## Calculated density, minimum direct gap and mean nearest-neighbour distance for crystals of space group P-3m1 that contain oxygen

Listed below are 14 crystals of space group P-3m1 that contain oxygen together with their density, minimum direct gap and mean nearest-neighbour distance, as obtained from calculations with r2SCAN+rVV10 in VASP. No calculation is involved in the mean atomic mass, which is fixed by the chemical formula.

```json
[
  {"crystal": "CaH2O2", "density (g/cm³)": 2.35, "minimum direct gap (eV)": 4.88, "mean nearest-neighbour distance (Å)": 1.246, "mean atomic mass (u)": 14.8},
  {"crystal": "LaLuAl2O6", "density (g/cm³)": 6.26, "minimum direct gap (eV)": 4.33, "mean nearest-neighbour distance (Å)": 1.936, "mean atomic mass (u)": 46.4},
  {"crystal": "Cs2Al2Sb2O7", "density (g/cm³)": 4.51, "minimum direct gap (eV)": 3.98, "mean nearest-neighbour distance (Å)": 1.992, "mean atomic mass (u)": 51.9},
  {"crystal": "K2Al2Sb2O7", "density (g/cm³)": 3.71, "minimum direct gap (eV)": 3.94, "mean nearest-neighbour distance (Å)": 1.948, "mean atomic mass (u)": 37.5},
  {"crystal": "LaAl2BiO6", "density (g/cm³)": 6.31, "minimum direct gap (eV)": 2.94, "mean nearest-neighbour distance (Å)": 1.957, "mean atomic mass (u)": 49.8},
  {"crystal": "GeSnO4", "density (g/cm³)": 5.89, "minimum direct gap (eV)": 2.71, "mean nearest-neighbour distance (Å)": 2.013, "mean atomic mass (u)": 42.6},
  {"crystal": "MgZn2O3", "density (g/cm³)": 5.90, "minimum direct gap (eV)": 2.59, "mean nearest-neighbour distance (Å)": 2.111, "mean atomic mass (u)": 33.8},
  {"crystal": "CdH2O2", "density (g/cm³)": 5.01, "minimum direct gap (eV)": 2.58, "mean nearest-neighbour distance (Å)": 1.238, "mean atomic mass (u)": 29.3},
  {"crystal": "Ce2HfO6", "density (g/cm³)": 8.28, "minimum direct gap (eV)": 1.92, "mean nearest-neighbour distance (Å)": 2.234, "mean atomic mass (u)": 61.6},
  {"crystal": "MgCd2O3", "density (g/cm³)": 6.99, "minimum direct gap (eV)": 1.20, "mean nearest-neighbour distance (Å)": 2.242, "mean atomic mass (u)": 49.5},
  {"crystal": "Ga2Ge2O5", "density (g/cm³)": 5.83, "minimum direct gap (eV)": 1.13, "mean nearest-neighbour distance (Å)": 2.114, "mean atomic mass (u)": 40.5},
  {"crystal": "Sc2Ge2O5", "density (g/cm³)": 4.52, "minimum direct gap (eV)": 1.10, "mean nearest-neighbour distance (Å)": 2.195, "mean atomic mass (u)": 35.0},
  {"crystal": "Y2Ge2O5", "density (g/cm³)": 5.13, "minimum direct gap (eV)": 1.02, "mean nearest-neighbour distance (Å)": 2.285, "mean atomic mass (u)": 44.8},
  {"crystal": "In2Ge2O5", "density (g/cm³)": 6.32, "minimum direct gap (eV)": 0.60, "mean nearest-neighbour distance (Å)": 2.237, "mean atomic mass (u)": 50.5}
]
```

The largest minimum direct gap in the table belongs to CaH2O2 (4.88 eV), whereas the smallest minimum direct gap is found for In2Ge2O5 (0.60 eV). Crystals with a larger minimum direct gap tend to have a smaller mean nearest-neighbour distance, although the relation is not strict. The trend does not hold for all pairs. The minimum direct gap of Cs2Al2Sb2O7 is larger than that of CdH2O2 (3.98 eV against 2.58 eV), but its mean nearest-neighbour distance is larger (1.992 Å against 1.238 Å). For the rest of the table the mean minimum direct gap is 3.15 eV, whereas for the 5 crystals that contain germanium it is 1.31 eV. Although the minimum direct gap of MgZn2O3 (2.59 eV) is close to that of CdH2O2 (2.58 eV), the two differ clearly in mean nearest-neighbour distance, with 2.111 Å against 1.238 Å.